Minimum optical phonon frequency and effective electron mass for crystals that contain oxygen

For this exercise, 8 crystals that contain oxygen were calculated with PBEsol in the unnamed plane-wave code, and the table gives their minimum optical phonon frequency and effective electron mass.

| crystal | structure | min. optical phonon at Γ (cm⁻¹) | electron mass (mₑ) |
|---|---|---|---|
| MgWO4 | P2/c | 97 | 2.18 |
| Zn2GeO3 | P3m1 | -49 | 0.80 |
| ZrGeO4 | P-4m2 | -76 | 0.26 |
| ZrHf3O8 | P-43m | -118 | 0.97 |
| Ba2Ti3PbO9 | P4/mmm | -169 | 0.61 |
| Sr2HfTiO6 | P4/mmm | -200 | 0.61 |
| ScAlO3 | R-3c | -204 | 2.08 |
| Ba3HfTi2O9 | Cmmm | -259 | 0.63 |

Of the crystals in the table, MgWO4 has the largest effective electron mass, 2.18 mₑ, and ZrGeO4 the smallest, 0.26 mₑ. The effective electron mass does not follow the minimum optical phonon frequency in any clear way for these crystals.

When you meet a negative number among the phonon frequencies in the table, read it as an imaginary frequency. The structure in this form is then not stable. Keep in mind that these calculations cannot show whether every crystal listed can actually be made, and some are known only on paper.